The following table contains the band gap, electronic permittivity and static permittivity of 6 crystals that contain selenium. All values are calculated, using PBEsol in the unnamed code.

| crystal | band gap (eV) | electronic relative permittivity | static relative permittivity |
|---|---|---|---|
| GeSe2 (I-42d) | 1.345 | 8.17 | 11.9 |
| CsAu3Se2 (P-3m1) | 1.444 | 6.81 | 9.5 |
| GeSn3Se2S6 (P1) | 1.612 | 6.42 | 10.5 |
| Ga4Te2SeS3 (Cm) | 1.828 | 6.99 | 9.7 |
| Be4SeS3 (P-43m) | 2.436 | 5.58 | 7.4 |
| ZnBe3Se4 (P-43m) | 2.559 | 6.41 | 8.5 |

Crystals with a larger band gap tend to have a lower static permittivity. Comparing GeSn3Se2S6 with CsAu3Se2 gives a counterexample. The band gap is larger for GeSn3Se2S6 (1.612 eV against 1.444 eV), while the static permittivity is higher (10.5 against 9.5). ZnBe3Se4 shows the largest band gap, 2.559 eV, whereas GeSe2 shows the smallest, 1.345 eV.

It is known that PBEsol tends to give band gaps below the measured values.